### Minimum direct gap and effective electron mass of crystals that contain iodine

Calculations with GLLB-SC in GPAW provide the minimum direct gap and effective electron mass of 9 crystals that contain iodine, which are given in the table below. All structures were first relaxed with PBE, and the calculations were then performed on them. The mean atomic mass is not a result of the calculations. It follows directly from the chemical formula.

| crystal | structure | minimum direct gap (eV) | mean atomic mass (u) | electron mass (mₑ) |
|---|---|---|---|---|
| Cs2GePbI6 | P4/mmm | 1.57 | 131 | 0.208 |
| Cu2HgI4 | I-42m | 1.69 | 119 | 0.273 |
| BaPbPI | Pmm2 | 1.78 | 126 | 0.683 |
| Zn2As3I | C2/c | 1.80 | 80 | 0.257 |
| AgI | rock salt | 2.77 | 117 | 0.265 |
| Ca2PI | R-3m | 3.69 | 60 | 0.487 |
| NaIO4 | I4_1/a | 4.59 | 36 | 0.811 |
| LiI | NiAs type | 7.01 | 67 | 0.310 |
| Sr2IBrCl2 | R3m | 7.68 | 75 | 0.383 |

Of the crystals listed, Sr2IBrCl2 has the largest minimum direct gap, 7.68 eV, and Cs2GePbI6 the smallest, 1.57 eV. In general, a larger minimum direct gap goes together with a lower mean atomic mass. Compare Sr2IBrCl2 with Ca2PI. The minimum direct gap is larger for Sr2IBrCl2 (7.68 eV, against 3.69 eV), while the mean atomic mass of Sr2IBrCl2 is higher (75 u, against 60 u). BaPbPI and Zn2As3I have nearly the same minimum direct gap (1.78 eV and 1.80 eV) but clearly different mean atomic masses: 126 u and 80 u.